**Band gaps for crystals that contain yttrium**

Here we look at 8 crystals that contain yttrium. Their band gaps were calculated with HSE06, using VASP 6.6.1, and are collected in the table. A relaxation with PBE preceded these calculations and provided the crystal structures. Unlike the other columns, the mean atomic mass comes straight from the formula and not from the calculations.

| crystal | structure | mean atomic mass (u) | band gap (eV) |
|---|---|---|---|
| YSb | rock salt | 105.3 | 0.000 |
| YP | rock salt | 59.9 | 0.000 |
| Y2PN | P4/mmm | 55.7 | 0.000 |
| Y4P2Se2S | P-42m | 67.5 | 0.637 |
| Y2ScInN4 | Cm | 49.2 | 2.037 |
| YScInN3 | P3m1 | 48.5 | 2.259 |
| YCuO2 | P6_3/mmc | 46.1 | 4.056 |
| YAgF4 | R-3m | 45.5 | 4.407 |

Of the crystals in the table, 3 contain phosphorus. Their mean band gap is 0.212 eV, compared with 2.552 eV for all the others. If we order the crystals by mean atomic mass, the band gap mostly falls along the list. A case that runs against it is Y4P2Se2S, whose mean atomic mass of 67.5 u exceeds the 55.7 u of Y2PN, while its band gap of 0.637 eV is larger than the value for Y2PN, 0.000 eV.